## Computed maximum gap near the Fermi level and maximum atomic spin moment for point defects in crystals that contain tellurium

This table contains maximum gap near the Fermi level and maximum atomic spin moment of 6 point defects in crystals that contain tellurium, computed at the SCAN+rVV10 level with VASP. Structural relaxation had been carried out separately, with r2SCAN, prior to these calculations.

| crystal | crystal structure | defect | max. gap near the Fermi level (eV) | max. spin moment of an atom (μB) |
|---|---|---|---|---|
| ZnAg2SiTe4 | I-4 | I-doped, cell of 40 atoms | 0.34 | 0.20 |
| ZnTe | zinc blende | Nb-doped, cell of 32 atoms | 1.01 | 1.87 |
| AlAgTe2 | I-42d | As-doped, cell of 32 atoms | 1.28 | 0.18 |
| Ga2Te5 | I4/m | Pb-doped, cell of 56 atoms | 0.42 | 0.12 |
| CrIn2TeO8 | Cmmm | Br-doped, cell of 24 atoms | 0.81 | 2.69 |
| GaInTe2 | I4/mcm | Ni-doped, cell of 32 atoms | 0.27 | 1.07 |

Of the listed crystals, As-doped AlAgTe2 has the largest maximum gap near the Fermi level, at 1.28 eV, and Ni-doped GaInTe2 the smallest, at 0.27 eV. No consistent tendency links the maximum gap near the Fermi level to the maximum atomic spin moment among the listed crystals.